Minimum direct gaps of crystals that contain indium

For 8 crystals that contain indium I computed the minimum direct gaps with RPBE+D3 in VASP, and the results are collected in the table below. Before these calculations, all structures had been relaxed with PBE+D3(BJ). Unlike the other columns, the mean atomic mass is simply worked out from the formula. Whether all of these crystals can actually be made is not something these calculations can answer, and some have so far existed only on paper.

```json
[
  {"crystal": "Ga6In2Se5S3 (P3m1)", "minimum direct gap (eV)": 0.9, "mean atomic mass (u)": 71},
  {"crystal": "Ga3InSe4 (Cm)", "minimum direct gap (eV)": 0.7, "mean atomic mass (u)": 80},
  {"crystal": "In6TeSe2S3 (Cm)", "minimum direct gap (eV)": 0.5, "mean atomic mass (u)": 89},
  {"crystal": "GaInTeSe (Cm)", "minimum direct gap (eV)": 0.2, "mean atomic mass (u)": 98},
  {"crystal": "InSe (P-6m2)", "minimum direct gap (eV)": 0.4, "mean atomic mass (u)": 97},
  {"crystal": "In2SeS (R3m)", "minimum direct gap (eV)": 0.6, "mean atomic mass (u)": 85},
  {"crystal": "Ga2In2Se3S (P3m1)", "minimum direct gap (eV)": 0.7, "mean atomic mass (u)": 80},
  {"crystal": "In2Cd2O5 (P-3m1)", "minimum direct gap (eV)": 0.7, "mean atomic mass (u)": 59}
]
```

There is a general tendency for the mean atomic mass to be lower where the minimum direct gap is larger, with some exceptions. This does not hold for Ga6In2Se5S3 and In2Cd2O5: the minimum direct gap of Ga6In2Se5S3 is larger (0.9 eV compared with 0.7 eV), but its mean atomic mass is higher, 71 u against 59 u.